**Computed values of ionisation energy and electron affinity for single layers**

For 12 single layers, the ionisation energy and electron affinity were calculated with LDA using GPAW. The results are collected in the following table. Structural relaxation was carried out separately, with r2SCAN+D3(BJ), before the present calculations.

\begin{tabular}{lrr}
\hline
crystal & ionisation energy (eV) & electron affinity (eV) \\
\hline
PbF4 & 10.80 & 7.97 \\
CdGeBr6 & 6.84 & 5.44 \\
ZrSnS4 & 6.69 & 6.59 \\
Bi2S3 & 6.57 & 5.61 \\
ZrIN & 6.10 & 4.84 \\
PtSeS & 6.10 & 4.70 \\
SiP & 5.96 & 4.23 \\
ZrHf3Se8 & 5.72 & 5.32 \\
MoTeSe & 5.25 & 4.02 \\
Hf2TeSe2S & 5.20 & 5.11 \\
Bi2Sb4Te9 & 5.12 & 4.39 \\
As & 4.89 & 4.13 \\
\hline
\end{tabular}

A higher ionisation energy generally goes together with a larger electron affinity in this table. The tendency does not hold for SiP and Hf2TeSe2S. Although the ionisation energy of SiP is higher (5.96 eV, compared with 5.20 eV), its electron affinity of 4.23 eV is smaller than the 5.11 eV of Hf2TeSe2S. Taking the 3 crystals that contain tellurium as a group gives a mean ionisation energy of 5.19 eV, compared with 6.63 eV for the rest of the table.